Volume per atom and elastic constant C11 for crystals that contain tin

We start from a table of 15 crystals that contain tin. For each one it gives the volume per atom and elastic constant C11, as calculated with PBE+D3(BJ) in the unnamed plane-wave code.

```
crystal	volume per atom (Å³)	C11 (GPa)
HfSnTe4 (P-3m1)	30.168	71.5
PtSnTe4 (P3m1)	27.645	91.5
SnSe2 (CdI2 type)	25.573	102.8
HfSn3Se8 (P-3m1)	25.399	96.1
Hf3SnSe8 (P-3m1)	24.839	97.7
Hf2SnSe6 (P-3m1)	24.815	114.7
GeSnSe4 (P-3m1)	23.756	104.9
Sn3SeS5 (P3m1)	23.053	121.4
TiSn3Se4S4 (P3m1)	23.031	118.0
PtSn2 (P-3m1)	22.619	86.2
HfSnS4 (P-3m1)	22.125	135.9
PtSnS4 (P3m1)	20.546	156.8
Nb2SnS6 (P-3m1)	19.732	153.8
VSnS4 (P-3m1)	19.652	133.5
Pt2SnS6 (P-3m1)	19.179	182.5
```

Crystals with a higher elastic constant C11 mostly have a smaller volume per atom. Not every pair follows this. Although SnSe2 has a higher elastic constant C11 than PtSn2 (102.8 GPa against 86.2 GPa), its volume per atom is larger (25.573 Å³ against 22.619 Å³). Splitting the table helps: the 7 crystals that contain sulfur average 21.045 Å³ in volume per atom, while the others average 25.602 Å³.